### Results for crystals of space group P31m that contain silicon: lattice parameter a and band gap

The table lists the lattice parameter a and band gap of 9 crystals of space group P31m that contain silicon, calculated with PBEsol in the unnamed plane-wave code.

```
crystal      a (Å)  band gap (eV)
Si3Ge2PbC6  5.5825           1.66
SiSn5C6     6.0121           1.49
Si3GePb2C6  5.7180           1.18
Si2SnC      6.2549           0.21
Si9Ge2Sn    6.7768           0.19
Y3Ti5CdSi6  7.1385           0.00
SiGe6Sn5    7.3394           0.00
Y3TiCd5Si6  7.3955           0.00
VRuSi       6.2413           0.00
```

With 7.3955 Å, Y3TiCd5Si6 shows the largest lattice parameter a. Si3Ge2PbC6 shows the smallest, with 5.5825 Å. Crystals with a larger band gap tend to have a smaller lattice parameter a.

The trend does not hold for Si9Ge2Sn and VRuSi. Although the band gap of Si9Ge2Sn is larger (0.19 eV versus 0.00 eV), its lattice parameter a, 6.7768 Å, is larger than that of VRuSi, 6.2413 Å. Crystals that contain carbon, 4 in number, average 5.8919 Å in lattice parameter a, while the rest average 6.9783 Å. Measured band gaps are typically larger than those obtained with PBEsol.